### Density of states near the Fermi level and work function in a set of films with (001) faces

This table collects calculated density of states near the Fermi level and work function for 8 films with (001) faces, obtained with PBE+D3(BJ) in CP2K.

| crystal | crystal structure | film | DOS within 0.2 eV of the Fermi level (states/eV per atom) | work function (eV) |
|---|---|---|---|---|
| CaSi(001) | Cmcm | 3.9 Å | 1.231 | 2.63 |
| CuSb(001) | – | 7 Å, Sb at the surface | 0.291 | 3.13 |
| SrCuO2(001) | Cmcm | 5.9 Å | 0.722 | 3.39 |
| CuSn(001) | – | 7 Å, Sn at the surface | 0.280 | 3.88 |
| Al3InCu(001) | – | 12 Å, In at the surface | 0.447 | 3.93 |
| Al4Cu(001) | – | 12 Å, Al at the surface | 0.392 | 4.24 |
| AlCu(001) | – | 7 Å, Al at the surface | 0.478 | 4.47 |
| Cu(001) | – | 7 Å, Cu at the surface | 0.349 | 4.58 |

CaSi(001) has the highest density of states near the Fermi level in the table, 1.231 states/eV per atom, and CuSn(001) has the lowest, 0.280 states/eV per atom. No clear connection between the work function and the density of states near the Fermi level can be seen in this table.